### Results for sulfur-doped crystals that contain nitrogen: substitution energy, distance to the site's neighbours and change in volume per atom

This report covers 12 sulfur-doped crystals that contain nitrogen. For each of them I calculated the substitution energy, distance to the site's neighbours and change in volume per atom with SevenNet-l3i5 in SevenNet 0.13.0, and the table gives the values.

```
crystal     crystal structure                     defect  substitution energy (eV)  mean distance to neighbours (Å)  change in volume (%)
ZrHf2Ta3N6               P3m1  S-doped, cell of 48 atoms                      2.04                             2.41                  1.52
Zr3CN                     R3c  S-doped, cell of 30 atoms                     -0.97                             2.52                  2.18
Zr3HfCN3                  R3m  S-doped, cell of 32 atoms                      1.38                             2.48                  2.51
Ti5Ge3N              P6_3/mcm  S-doped, cell of 36 atoms                      0.63                             2.40                  2.55
InN                  wurtzite  S-doped, cell of 36 atoms                     -0.75                             2.49                  2.85
AlN                  P6_3/mmc  S-doped, cell of 48 atoms                      3.86                             2.23                  2.94
AlGa2In3N6                 Cm  S-doped, cell of 36 atoms                      0.04                             2.34                  3.00
Sc3InN4                  Fmmm  S-doped, cell of 32 atoms                      0.69                             2.47                  3.31
LaY2N3                  P-3m1  S-doped, cell of 24 atoms                     -0.65                             2.71                  3.33
BN                   wurtzite  S-doped, cell of 36 atoms                      4.03                             1.85                  3.46
HfTi2N3                  P2/m  S-doped, cell of 24 atoms                      2.13                             2.35                  3.88
Ge3N4                   Fd-3m  S-doped, cell of 28 atoms                      1.72                             2.31                  5.13
```

On the whole, a smaller distance to the site's neighbours is mostly found in the crystals whose substitution energy is higher. I note an exception in S-doped ZrHf2Ta3N6 compared with S-doped AlGa2In3N6: its substitution energy is higher (2.04 eV versus 0.04 eV), while its distance to the site's neighbours is larger (2.41 Å versus 2.34 Å). Another exception comes from S-doped Zr3HfCN3 and S-doped Ti5Ge3N. Although S-doped Zr3HfCN3 has the higher substitution energy of the two (1.38 eV versus 0.63 eV), its distance to the site's neighbours (2.48 Å) is larger than that of S-doped Ti5Ge3N (2.40 Å). I split the table: the mean substitution energy is -0.01 eV for the 3 crystals that contain indium and 1.57 eV for the remaining ones.

I treat the defects as neutral, with energies for atoms exchanged with the pure elements.